# Debye temperature, electron mean free path at 300 K and elastic constant C12 of crystals that contain vanadium

For 12 crystals that contain vanadium, we calculated the Debye temperature, electron mean free path at 300 K and elastic constant C12 with PBEsol in the unnamed code, and the results are collected in the table below. From the formula alone, the mean atomic mass is fixed, so it is not a computed result.

```
crystal,structure,mean atomic mass (u),elastic Debye temperature (K),electron mean free path at 300 K (nm),C12 (GPa)
VMo7,P4/mmm,90,471.43,13.0,217.8
TaVMoP3,P-6,70,553.19,8.2,109.8
HfVMoC2,R3m,70,550.53,8.1,111.3
V3Al2WC2,P3m1,52,633.71,7.9,77.9
Nb3VCN3,P3m1,48,767.72,7.0,219.0
NbVBC,P3m1,42,739.40,6.7,199.9
V6CN2,P-31m,38,729.13,4.5,185.0
Nb4VC2N3,P-6m2,49,728.33,4.4,207.4
TaVC2,R3m,64,418.89,4.1,177.9
VW2N3,P-6m2,77,632.41,3.9,182.4
NbVBC,R3m,42,766.07,3.4,164.1
VWC,I-4m2,82,505.29,2.9,130.4
```

Of all entries, VMo7 has the longest electron mean free path at 300 K (13.0 nm) and VWC the shortest (2.9 nm). In the present data, electron mean free path at 300 K and mean atomic mass vary largely independently of each other.